## Films with (100) faces that contain copper: computed surface energy and mean nearest-neighbour distance

The table below lists the surface energy and mean nearest-neighbour distance of 14 films with (100) faces that contain copper, calculated with PET-OMAD-S in UPET 0.3.1.

| crystal | crystal structure | film | surface energy (J/m²) | mean nearest-neighbour distance (Å) |
|---|---|---|---|---|
| KCu3S2(100) | C2/m | 6.6 Å | 0.3 | 2.330 |
| Cu2GeSe3(100) | Imm2 | 4.0 Å | 0.3 | 2.322 |
| In4CuAg(100) | I422 | 13.5 Å | 0.7 | 2.750 |
| LaCuSb2(100) | P4/nmm | 4.4 Å | 0.7 | 2.768 |
| LaCu2Sn2(100) | P4/nmm | 6.8 Å | 0.9 | 2.676 |
| CuAu3Sn4(100) | C2/m | 5.5 Å | 1.0 | 2.640 |
| Cu3Sn(100) | Pmmn | 6.4 Å | 1.0 | 2.585 |
| InCuAg2(100) | I-4m2 | 4.0 Å | 1.1 | 2.688 |
| Cu2AuPdSn2(100) | I4mm | 4.0 Å | 1.1 | 2.560 |
| Cu3Se2(100) | P-42_1m | 6.2 Å | 1.2 | 2.311 |
| AlCu(100) | C2/m | 15.9 Å | 1.7 | 2.440 |
| TiCu(100) | Pnma | 5.2 Å | 1.9 | 2.553 |
| ZrCuSi2(100) | P4/nmm | 7.4 Å | 2.0 | 2.452 |
| Hf4CuAu(100) | C2/m | 5.7 Å | 2.5 | 2.790 |

When mean nearest-neighbour distance is compared with surface energy, no clear pattern is found for these crystals.